# Calculated degree of spin polarisation near the Fermi level, density of states near the Fermi level and net spin moment per atom for crystals of three elements

The table below lists degree of spin polarisation near the Fermi level, density of states near the Fermi level and net spin moment per atom for 11 crystals of three elements, all calculated with WC in PySCF 2.15.1. All structures used here come from an earlier relaxation with PBEsol.

| crystal | degree of spin polarisation (%) | DOS within 0.2 eV of the Fermi level (states/eV per atom) | net moment per atom (μB) |
|---|---|---|---|
| GdYN2 (P4/mmm) | 65.24 | 0.034 | 1.7 |
| Gd3InN (Pm-3m) | 18.78 | 0.352 | 4.3 |
| MnGaPd2 (Heusler) | 18.65 | 0.463 | 1.0 |
| LiGdAg2 (P4/mmm) | 15.55 | 0.562 | 1.9 |
| KPrH2 (P-3m1) | 29.53 | 0.615 | 0.6 |
| VCrBi2 (P-3m1) | 63.50 | 0.790 | 1.2 |
| SmCuSn (P6_3mc) | 59.26 | 1.849 | 1.9 |
| NdAgSn (P6_3mc) | 61.12 | 1.953 | 1.2 |
| PrCdAu2 (Heusler) | 84.08 | 3.404 | 0.6 |
| PrTl2Cd (Heusler) | 90.65 | 3.943 | 0.7 |
| PrCdHg2 (Heusler) | 92.05 | 3.988 | 0.6 |

In most cases a higher density of states near the Fermi level goes along with a higher degree of spin polarisation near the Fermi level. The trend breaks for KPrH2 and GdYN2. With 0.615 states/eV per atom against 0.034 states/eV per atom, the density of states near the Fermi level of KPrH2 is higher, while its degree of spin polarisation near the Fermi level of 29.53 % is lower than the 65.24 % of GdYN2.

The same kind of exception shows up for LiGdAg2 and Gd3InN. Although LiGdAg2 has the higher density of states near the Fermi level of the two (0.562 states/eV per atom vs. 0.352 states/eV per atom), its degree of spin polarisation near the Fermi level of 15.55 % is lower than the 18.78 % of Gd3InN. For degree of spin polarisation near the Fermi level, the mean is 88.93 % across the 3 crystals that contain cadmium and 41.45 % across the others.